## Computed maximum shift of a host atom, outward shift of the neighbours and defect formation energy for arsenic vacancies

This table covers 9 arsenic vacancies. The maximum shift of a host atom, outward shift of the neighbours and defect formation energy shown for each were computed with PBE, and the runs were done in VASP.

```
crystal         crystal structure                                                               defect  max. shift of a host atom (Å)  mean outward shift of neighbours (Å)  defect formation energy (eV)
Al6GaAs7                      R3m                           As vacancy (site 6 of 7), cell of 41 atoms                           0.46                                -0.276                          3.94
In2AsP                        R3m                           As vacancy (site 1 of 2), cell of 31 atoms                           0.16                                -0.155                          2.24
Tl3AsSe3                      R3m                                         As vacancy, cell of 27 atoms                           2.20                                -0.758                          1.52
Na3Sc3Ag6As4P2               P321                 As vacancy (next to 6 Ag and 3 Na), cell of 35 atoms                           0.21                                -0.096                          1.16
AlIn4As5                      R3m                           As vacancy (site 3 of 5), cell of 29 atoms                           0.45                                -0.315                          2.18
ZrAs                     P6_3/mmc                           As vacancy (site 1 of 2), cell of 31 atoms                           0.09                                -0.021                          1.28
In5As3P2                      R3m                           As vacancy (site 2 of 3), cell of 29 atoms                           0.39                                -0.221                          2.34
RuSbAs                     Pmn2_1  As vacancy, −1% biaxial strain in the (010) plane, cell of 23 atoms                           0.26                                -0.001                          3.31
AlGaAsN                      P3m1                 As vacancy (next to 1 Al and 3 Ga), cell of 31 atoms                           0.42                                -0.370                          1.19
```

Of all the crystals listed, the As vacancy in Tl3AsSe3 has the largest maximum shift of a host atom (2.20 Å) and the As vacancy in ZrAs the smallest (0.09 Å). The outward shift of the neighbours and the maximum shift of a host atom tend to move in opposite directions, so a larger outward shift of the neighbours usually comes with a smaller maximum shift of a host atom. The trend does not hold for the As vacancy in Al6GaAs7 and the As vacancy in AlGaAsN. With -0.276 Å against -0.370 Å, the As vacancy in Al6GaAs7 has the larger outward shift of the neighbours, and still its maximum shift of a host atom, at 0.46 Å, is larger than that of the As vacancy in AlGaAsN, at 0.42 Å. A second exception is the As vacancy in RuSbAs against the As vacancy in In2AsP: the As vacancy in RuSbAs has the larger outward shift of the neighbours (-0.001 Å against -0.155 Å), yet its maximum shift of a host atom of 0.26 Å is larger than the 0.16 Å of the As vacancy in In2AsP.